Calculated mean nearest-neighbour distance, surface energy and work function for films with (11-20) faces

Below are 8 films with (11-20) faces. For each, the table gives mean nearest-neighbour distance, surface energy and work function, calculated with PBEsol in the unnamed code.

| crystal | crystal structure | film | mean nearest-neighbour distance (Å) | surface energy (J/m²) | work function (eV) |
|---|---|---|---|---|---|
| HfTiNbN3(11-20) | P3m1 | 6.2 Å | 2.05 | 2.77 | 3.273 |
| ZrTiC2(11-20) | R-3m | 8.0 Å | 2.14 | 3.56 | 3.740 |
| ThCd2(11-20) | P6/mmm | 7.5 Å | 3.05 | 1.12 | 3.994 |
| VMoN2(11-20) | P-6m2 | 4.2 Å | 1.98 | 3.03 | 4.051 |
| TaGe2(11-20) | P6_222 | 9.1 Å | 2.61 | 1.69 | 4.198 |
| HfCu2P2(11-20) | P-3m1 | 9.4 Å | 2.33 | 1.39 | 4.450 |
| PdTe(11-20) | NiAs type | 12.5 Å | 2.71 | 0.61 | 4.702 |
| ZnBe6Ni(11-20) | R-3m | 9.2 Å | 2.19 | 1.88 | 5.071 |

Compare the two ends. ZrTiC2(11-20) shows the highest surface energy, 3.56 J/m². PdTe(11-20) shows the lowest surface energy, 0.61 J/m². Crystals with a higher surface energy mostly have a smaller mean nearest-neighbour distance. The trend is not strict. One exception is ZrTiC2(11-20) compared with HfTiNbN3(11-20). The surface energy of ZrTiC2(11-20) is higher (3.56 J/m² against 2.77 J/m²). Its mean nearest-neighbour distance, 2.14 Å, is still larger than the 2.05 Å of HfTiNbN3(11-20).